The surface energy, ionisation energy, minimum direct gap and mean nearest-neighbour distance given here for 8 films with (110) faces were obtained by calculation, with PBEsol as the method and GPAW as the code.

```
crystal       crystal structure    film  surface energy (J/m²)  ionisation energy (eV)  minimum direct gap (eV)  mean nearest-neighbour distance (Å)
PbTe(110)             rock salt   9.1 Å                   0.32                    4.73                      0.9                               3.0324
InP(110)            zinc blende  16.7 Å                   0.70                    5.18                      1.0                               2.5278
InN(110)            zinc blende  10.6 Å                   1.47                    5.29                      0.5                               2.1166
ScCuSe2(110)              I-42d   4.0 Å                   0.26                    5.50                      1.8                               2.4203
GaP(110)            zinc blende   3.9 Å                   0.70                    5.63                      2.0                               2.3075
CdSe(110)           zinc blende  10.7 Å                   0.35                    5.65                      1.2                               2.5925
NaF(110)              rock salt  13.1 Å                   0.65                    6.24                      5.0                               2.2790
Na2BrCl(110)             P4/mmm  14.4 Å                   0.14                    6.54                      4.6                               2.8407
```

As a broad tendency, the crystals with a larger mean nearest-neighbour distance are the ones with a lower surface energy, though not in every case. The tendency does not hold for CdSe(110) and ScCuSe2(110). Here the crystal with the larger mean nearest-neighbour distance is CdSe(110) (2.5925 Å against 2.4203 Å), but the surface energy of CdSe(110) (0.35 J/m²) is higher than that of ScCuSe2(110) (0.26 J/m²).